For this table we calculated the formation energy, density of states near the Fermi level and density of 9 crystals of space group I4/mmm that contain rhodium, using r2SCAN as implemented in the unnamed plane-wave code.

```
crystal   formation energy (eV/atom)  DOS within 0.2 eV of the Fermi level (states/eV per atom)  density (g/cm³)
PtRhRu2                       0.0524                                                       1.18             14.9
PtRhIr2                       0.0490                                                       1.24             19.8
Cu2PtRh                       0.0027                                                       1.44             13.5
Pt5Rh3                       -0.0137                                                       1.71             18.1
VRh8                         -0.1917                                                       1.03             11.9
BaRh2As2                     -0.9416                                                       0.67              7.7
LaRh2Ge2                     -0.9694                                                       0.50              8.7
ThRh2Si2                     -1.1462                                                       0.50              9.6
YRh2Si2                      -1.2024                                                       0.41              7.2
```

At the upper end of the formation energy range is PtRhRu2, with 0.0524 eV/atom. At the lower end is YRh2Si2, with -1.2024 eV/atom. Looking at density and formation energy side by side, most crystals with a higher density also show a higher formation energy. One exception is ThRh2Si2. Its density is higher than that of BaRh2As2 (9.6 g/cm³ against 7.7 g/cm³), yet its formation energy is lower (-1.1462 eV/atom against -0.9416 eV/atom).